## Sheets that contain oxygen and their ionisation energy, band gap and electron affinity

We calculated the ionisation energy, band gap and electron affinity of 6 sheets that contain oxygen with LDA in Quantum ESPRESSO 7.5. The results are collected in the table below. All structures had first been relaxed with r2SCAN+D3(BJ). The properties were then calculated with another method.

```
crystal,form,ionisation energy (eV),band gap (eV),electron affinity (eV)
AlHO2,4 layers,5.90,4.543,1.36
AsPO4,2 layers,9.00,4.171,4.83
BiClO,2 layers,7.67,2.527,5.15
PtO2,3 layers,7.19,1.354,5.84
Tl2O,2 layers,5.06,0.839,4.22
SnO,3 layers,4.56,0.537,4.02
```

AlHO2 has the largest band gap, 4.543 eV. SnO has the smallest, 0.537 eV. Crystals with a higher ionisation energy mostly have a larger band gap as well. This is a tendency, not a strict rule. The tendency does not hold for BiClO and AlHO2. For BiClO, the ionisation energy is 7.67 eV and the band gap is 2.527 eV. For AlHO2, they are 5.90 eV and 4.543 eV. So BiClO has the higher ionisation energy but the smaller band gap.